# Crystals that contain molybdenum: volume per atom, elastic constant C44 and Poisson's ratio

Scope: 15 crystals that contain molybdenum. Quantities: volume per atom, elastic constant C44 and Poisson's ratio. All were calculated with PET-MAD-S 1.6 in UPET.

```
crystal,structure,volume per atom (Å³),C44 (GPa),Poisson's ratio
PdMoGe,P4/nmm,15.7,5.0,0.429
CsLaMoO5,P4/nmm,18.9,2.7,0.361
Mo2SiC,R-3m,12.7,123.1,0.345
CdMoSiO6,P312,11.2,36.6,0.332
SrMoGeO6,P312,13.3,39.0,0.323
WMo,CsCl type,15.9,95.7,0.308
NbMoC2,P4/mmm,10.9,84.0,0.301
TiMoCN,R3m,10.0,167.2,0.298
Ti2MoCN2,P3m1,9.9,147.9,0.296
WMoO6,P4/mmm,13.6,63.2,0.275
Zr3WMo2N6,P3m1,11.2,186.9,0.273
TiMoSiC,R3m,12.9,117.2,0.265
VZn6Mo,P4/mmm,13.7,100.3,0.258
Hf3Mo3C2N4,P3m1,11.2,182.0,0.246
Mo2SbP,P-6m2,16.8,136.8,0.239
```

The Poisson's ratio of PdMoGe is the highest in the set (0.429). The Poisson's ratio of Mo2SbP is the lowest (0.239). Sorting by Poisson's ratio roughly reverses the order by elastic constant C44. A higher Poisson's ratio mostly means a lower elastic constant C44. Compare Mo2SiC and WMoO6. Poisson's ratio: 0.345 and 0.275. Elastic constant C44: 123.1 GPa and 63.2 GPa. So Mo2SiC has the higher Poisson's ratio but the higher elastic constant C44. TiMoCN and VZn6Mo are another exception. TiMoCN has the higher Poisson's ratio (0.298 against 0.258), but its elastic constant C44 is higher (167.2 GPa against 100.3 GPa). With 0.301 and 0.298, NbMoC2 and TiMoCN match in Poisson's ratio. In elastic constant C44 they differ, at 84.0 GPa and 167.2 GPa.